The table lists the minimum direct gap and energy above the bulk of 8 sheets that contain gallium, calculated with r2SCAN+D3(BJ) in VASP 6.6.1.

| crystal | form | minimum direct gap (eV) | energy above the bulk (J/m²) |
|---|---|---|---|
| GaSb3Te2Se4 | single layer | 0.67 | 0.3 |
| Ga3In3Te4Se2 | 2 layers | 1.34 | 0.2 |
| GaIn5Se6 | 2 layers | 1.52 | 0.3 |
| Ga5InTe6 | 2 layers | 1.63 | 0.3 |
| Ga2InTeSe2 | single layer | 1.65 | 0.3 |
| Ga4TeSe3 | 2 layers | 1.73 | 0.2 |
| Ga4In2SeS5 | 2 layers | 2.01 | 0.3 |
| Ga4SeS3 | single layer | 2.89 | 0.3 |

The minimum direct gap ranges from 0.67 eV for GaSb3Te2Se4 to 2.89 eV for Ga4SeS3. No clear trend links minimum direct gap and energy above the bulk across these crystals. The minimum direct gap averages 1.40 eV over the 5 crystals that contain tellurium and 2.14 eV over all others.